Films with (110) faces: maximum atomic spin moment and density of states near the Fermi level

Values of maximum atomic spin moment and density of states near the Fermi level for 6 films with (110) faces follow. They were calculated with optB88-vdW in SIESTA. The crystal structures had been relaxed with PBE before these calculations.

\begin{tabular}{lrrrr}
\hline
crystal & crystal structure & film & max. spin moment of an atom (μB) & DOS within 0.2 eV of the Fermi level (states/eV per atom) \\
\hline
Co2RhRu(110) & P4/mmm & 7.4 Å & 1.505 & 1.7 \\
Fe(110) & bcc & 10.0 Å & 2.620 & 1.2 \\
MnFeNi2(110) & Pmmm & 4.2 Å & 3.874 & 0.9 \\
FeRh(110) & CsCl type & 6.4 Å & 3.289 & 0.9 \\
Al2CoRh(110) & P4/mmm & 8.3 Å & 0.249 & 0.6 \\
MnAl2Cu(110) & P4/mmm & 4.0 Å & 3.182 & 0.5 \\
\hline
\end{tabular}

Maximum atomic spin moment and density of states near the Fermi level show no clear relation in this table. MnFeNi2(110) has the largest maximum atomic spin moment (3.874 μB), Al2CoRh(110) the smallest maximum atomic spin moment (0.249 μB). For the 3 crystals that contain iron, the maximum atomic spin moment averages 3.261 μB. The remaining crystals average 1.645 μB.